**Scandium-doped crystals that contain oxygen and their change in volume per atom and distance to the site's neighbours**

What follows is a table of 7 scandium-doped crystals that contain oxygen with their change in volume per atom and distance to the site's neighbours. None of the values is measured. All were calculated at the SevenNet-l3i5+D3(BJ) level using SevenNet.

| crystal | crystal structure | defect | change in volume (%) | mean distance to neighbours (Å) |
|---|---|---|---|---|
| HfZn2O4 | spinel | Sc-doped, cell of 28 atoms | -0.631 | 2.000 |
| SrHfO3 | I4/mcm | Sc-doped, cell of 40 atoms | 0.393 | 2.099 |
| Zr3HfO8 | Pmm2 | Sc-doped, cell of 24 atoms | -1.507 | 2.112 |
| ZrHfO4 | P-4m2 | Sc-doped, cell of 24 atoms | -0.979 | 2.137 |
| Y2O3 | Ia-3 | Sc-doped, cell of 40 atoms | -1.399 | 2.172 |
| ZrO2 | P2_1/c | Sc-doped, cell of 24 atoms | -0.155 | 2.188 |
| SrSiO3 | cubic perovskite | Sc-doped, cell of 40 atoms | -0.534 | 2.543 |

We see no systematic link between the change in volume per atom and the distance to the site's neighbours among these crystals. Of all the crystals listed, Sc-doped SrSiO3 has the largest distance to the site's neighbours (2.543 Å) and Sc-doped HfZn2O4 the smallest (2.000 Å).